# Table of change in volume per atom, maximum gap near the Fermi level and distance to the site's neighbours, palladium-doped crystals

Below are change in volume per atom, maximum gap near the Fermi level and distance to the site's neighbours of 9 palladium-doped crystals. The values come from r2SCAN+rVV10 calculations run in the unnamed code.

\begin{tabular}{lrrrrr}
\hline
crystal & crystal structure & defect & change in volume (\%) & max. gap near the Fermi level (eV) & mean distance to neighbours (Å) \\
\hline
ZnTe & wurtzite & Pd-doped, cell of 36 atoms & -0.43 & 1.460 & 2.6249 \\
Bi2SeO2 & I4/mmm & Pd-doped, cell of 25 atoms & 3.05 & 1.118 & 2.5318 \\
InSe & R3m & Pd-doped, cell of 28 atoms & -1.11 & 0.275 & 2.5059 \\
Sb2S3 & Pnma & Pd-doped, cell of 40 atoms & -0.71 & 0.645 & 2.4249 \\
SnS2 & CdI2 type & Pd-doped, cell of 27 atoms & -1.40 & 1.380 & 2.4129 \\
CdS & zinc blende & Pd-doped, cell of 32 atoms & -1.12 & 0.585 & 2.4112 \\
CaF2 & fluorite & Pd-doped, cell of 24 atoms & -0.25 & 3.365 & 2.3378 \\
SiC & P6\_3mc & Pd-doped, cell of 48 atoms & 1.24 & 0.430 & 2.0659 \\
NiO2 & CdI2 type & Pd-doped, cell of 54 atoms & 0.97 & 1.210 & 1.9679 \\
\hline
\end{tabular}

Within these crystals, maximum gap near the Fermi level says little about change in volume per atom. Maximum gap near the Fermi level ranges from 0.275 eV for Pd-doped InSe to 3.365 eV for Pd-doped CaF2.